## Worked example: formation energy and net spin moment per atom of crystals of space group R-3m

In this example, 10 crystals of space group R-3m are compared. Their formation energy and net spin moment per atom were calculated with PBE, using VASP. The column of mean atomic mass was not produced by the calculations. It is simply worked out from the formula.

```
crystal     formation energy (eV/atom)  net moment per atom (μB)  mean atomic mass (u)
Mn3SnP                           0.018                       0.0                    63
MnCdS2                          -0.498                       0.0                    58
LuHfCr7                          0.194                       0.0                    80
Ca3Sc2Ni13                      -0.272                       0.1                    54
Na4CrPtF12                      -2.294                       0.1                    32
Lu2Mn17C3                       -0.110                       0.2                    60
Li2Mn3CoO8                      -1.782                       0.6                    26
NaCrSe2                         -0.810                       0.8                    58
Lu2Mn3Co4                       -0.065                       0.9                    83
Y2Fe5Co12                       -0.102                       1.5                    61
```

The formation energy does not follow the net spin moment per atom in any clear way for the crystals listed here. A mean net spin moment per atom of 1.0 μB is found for the 3 crystals that contain cobalt, and one of 0.2 μB for all the others.